We calculated the mean nearest-neighbour distance and minimum direct gap of 10 crystals of four elements. The method was PBEsol. The calculations ran in GPAW 26.7.0. The mean atomic mass is not a result of the calculations. It follows from the formula.

| crystal | mean nearest-neighbour distance (Å) | mean atomic mass (u) | minimum direct gap (eV) |
|---|---|---|---|
| Li2TaNbO6 (R3) | 1.93 | 38 | 3.32 |
| NaZr2BiO6 (R3) | 2.11 | 51 | 3.24 |
| SrBiAsO6 (P312) | 1.97 | 52 | 1.92 |
| LiAl2AgTe4 (I-4) | 2.65 | 85 | 1.78 |
| LaBi2ClO4 (P4/mmm) | 2.41 | 82 | 1.51 |
| RbYSO (Pmm2) | 2.43 | 56 | 1.39 |
| ScAlBi2O6 (P4/mmm) | 2.06 | 59 | 1.01 |
| Al8Sb6AsP (Amm2) | 2.54 | 66 | 0.68 |
| CdCu2GeS4 (Pmn2_1) | 2.29 | 55 | 0.42 |
| CaCu2SnSe4 (I-42m) | 2.49 | 75 | 0.31 |

- As a rule, a higher mean atomic mass goes with a larger mean nearest-neighbour distance in this table.
- An exception is LaBi2ClO4. Its mean atomic mass of 82 u is higher than the 66 u of Al8Sb6AsP. Its mean nearest-neighbour distance of 2.41 Å is smaller than the 2.54 Å of Al8Sb6AsP.
- Compare ScAlBi2O6 with CdCu2GeS4. The mean atomic mass is 59 u for ScAlBi2O6 and 55 u for CdCu2GeS4. ScAlBi2O6 thus has the higher mean atomic mass. Its mean nearest-neighbour distance is nevertheless smaller, with 2.06 Å versus 2.29 Å. This is another exception.
- No crystal in the table has a mean nearest-neighbour distance above that of LiAl2AgTe4, which is 2.65 Å. No crystal has one below that of Li2TaNbO6, which is 1.93 Å.